For 10 films that contain silicon, the mean nearest-neighbour distance and work function were obtained from PBEsol calculations carried out with VASP 6.6.1, and the results are collected in the following table.

| crystal | crystal structure | film | mean nearest-neighbour distance (Å) | work function (eV) |
|---|---|---|---|---|
| TiWMoSi6(001) | – | 10 Å, Ti at the surface | 2.574 | 4.4 |
| TiSi2(100) | Fddd | 3.6 Å | 2.449 | 4.0 |
| LaNi2Si(11-20) | R-3m | 6.0 Å | 2.424 | 3.7 |
| NiPtSi(110) | half-Heusler | 7.7 Å | 2.341 | 5.1 |
| YbSi(001) | Cmcm | 9.6 Å | 2.710 | 3.5 |
| ZrSi2(110) | – | 7 Å, Zr at the surface | 2.512 | 3.2 |
| NiCuSi(110) | half-Heusler | 3.8 Å | 2.285 | 4.6 |
| ZrSiS(100) | P4/nmm | 3.5 Å | 2.419 | 4.7 |
| NiPtSi2(100) | Pmn2_1 | 5.3 Å | 2.289 | 4.8 |
| HfTiSi2(11-20) | R-3m | 3.8 Å | 2.506 | 4.5 |

Among the crystals in the table, YbSi(001) has the largest mean nearest-neighbour distance, at 2.710 Å, while NiCuSi(110) has the smallest, at 2.285 Å. As a rule, those crystals whose mean nearest-neighbour distance is larger have a work function that is smaller. Not every crystal fits. TiWMoSi6(001) has a larger mean nearest-neighbour distance than LaNi2Si(11-20) (2.574 Å against 2.424 Å), but a larger work function (4.4 eV against 3.7 eV). For LaNi2Si(11-20) the mean nearest-neighbour distance is 2.424 Å and for ZrSiS(100) it is 2.419 Å, nearly the same value, but the work function is 3.7 eV for the former and 4.7 eV for the latter.